Results on density of states near the Fermi level and work function for films with (100) faces that contain phosphorus

For 6 films with (100) faces that contain phosphorus, the density of states near the Fermi level and work function have been calculated with PBE, using GPAW. The results are collected in the table below. The structures used here were relaxed beforehand with PBEsol.

| crystal | crystal structure | film | DOS within 0.2 eV of the Fermi level (states/eV per atom) | work function (eV) |
|---|---|---|---|---|
| Ru2AsP(100) | Pmn2_1 | 6.4 Å | 0.841 | 4.829 |
| ZrVP(100) | Pnma | 9.8 Å | 0.683 | 4.559 |
| TaVP2(100) | Imm2 | 9.6 Å | 0.661 | 4.700 |
| Nb2AsP(100) | Imm2 | 6.7 Å | 0.652 | 4.567 |
| MoP2(100) | Cmc2_1 | 9.4 Å | 0.578 | 4.384 |
| SrSnP(100) | – | 9 Å, Sn at the surface | 0.355 | 3.324 |

On the whole, work function and density of states near the Fermi level move in the same direction across the table, although individual crystals depart from this. One departure from the trend concerns TaVP2(100) and ZrVP(100). With a work function of 4.700 eV, TaVP2(100) lies above ZrVP(100) at 4.559 eV, but its density of states near the Fermi level, 0.661 states/eV per atom, is lower than that of ZrVP(100), 0.683 states/eV per atom. The work function ranges from 3.324 eV for SrSnP(100) to 4.829 eV for Ru2AsP(100).